**Longitudinal speed of sound, elastic constant C33, elastic constant C12 and transverse speed of sound of crystals of space group I-42d**

Calculations with PET-MAD-S 1.6, run in UPET, supplied the longitudinal speed of sound, elastic constant C33, elastic constant C12 and transverse speed of sound of the 19 crystals of space group I-42d collected in the table below.

| crystal | longitudinal speed of sound (km/s) | C33 (GPa) | C12 (GPa) | transverse speed of sound (km/s) |
|---|---|---|---|---|
| GeSiC2 | 9.4 | 344 | 119.72 | 5.96 |
| Zr2SiN4 | 7.6 | 328 | 155.01 | 4.09 |
| SiPbC2 | 6.1 | 234 | 103.83 | 3.62 |
| Ge2SnN4 | 6.8 | 200 | 138.65 | 3.68 |
| CuSbN2 | 5.4 | 194 | 114.43 | 2.55 |
| ZnGeAs2 | 4.7 | 99 | 46.61 | 2.72 |
| GaCuSe2 | 4.3 | 86 | 52.27 | 2.25 |
| CdSiAs2 | 4.7 | 83 | 47.99 | 2.60 |
| AgGaS2 | 4.4 | 70 | 56.05 | 2.06 |
| NaSbN2 | 5.0 | 67 | 30.47 | 2.71 |
| LiGaS2 | 5.2 | 66 | 30.52 | 2.84 |
| ZnSnSb2 | 3.7 | 66 | 32.77 | 2.07 |
| CdPbAs2 | 3.4 | 66 | 42.01 | 1.73 |
| ScAgS2 | 4.2 | 64 | 51.61 | 1.41 |
| TlAgS2 | 3.4 | 61 | 48.67 | 1.44 |
| InAgS2 | 3.8 | 60 | 51.82 | 1.47 |
| CdSnSb2 | 3.5 | 57 | 35.20 | 1.84 |
| TlAgSe2 | 3.0 | 56 | 43.10 | 1.29 |
| AgInTe2 | 3.1 | 48 | 37.67 | 1.36 |

Of all the crystals listed, Zr2SiN4 has the highest elastic constant C12, namely 155.01 GPa, and NaSbN2 the lowest, namely 30.47 GPa. There is a general trend linking the two properties. Crystals whose elastic constant C33 is higher mostly have an elastic constant C12 that is higher too.

The trend does not always hold. NaSbN2 has a higher elastic constant C33 than InAgS2 (67 GPa against 60 GPa), yet its elastic constant C12 is lower: 30.47 GPa compared with 51.82 GPa. Averaged over the 4 crystals that contain nitrogen, the elastic constant C12 comes to 109.64 GPa. The remaining crystals average 53.32 GPa.